For this exercise we calculated the density of states near the Fermi level, shear modulus, elastic constant C44 and Poisson's ratio of 10 crystals of the Cu3Au type that contain indium with PBEsol, using VASP, and collected the results in the table.

```
crystal  DOS within 0.2 eV of the Fermi level (states/eV per atom)  shear modulus (GPa)  C44 (GPa)  Poisson's ratio
BaIn3                                                         0.62                23.26       26.8            0.238
ZrIn3                                                         0.57                22.14       30.5            0.378
MgIn3                                                         0.39                 9.56       11.4            0.403
InAu3                                                         0.31                18.27       23.1            0.438
InCu3                                                         0.29                42.16       69.9            0.355
LiIn3                                                         0.45                13.26       12.4            0.353
InPt3                                                         0.74                76.36       97.5            0.350
LuIn3                                                         0.42                28.38       30.2            0.306
Mg3In                                                         0.40                20.79       21.8            0.292
La3In                                                         1.30                21.27       26.7            0.289
```

No crystal in the table exceeds InPt3 in shear modulus (76.36 GPa), and none falls below MgIn3 (9.56 GPa). Crystals with a higher shear modulus mostly have a higher elastic constant C44 as well, although this is a tendency rather than a strict rule. A counterexample is found in BaIn3 and ZrIn3: 23.26 GPa against 22.14 GPa in shear modulus, so BaIn3 has the higher shear modulus, but 26.8 GPa against 30.5 GPa in elastic constant C44, so its elastic constant C44 is lower.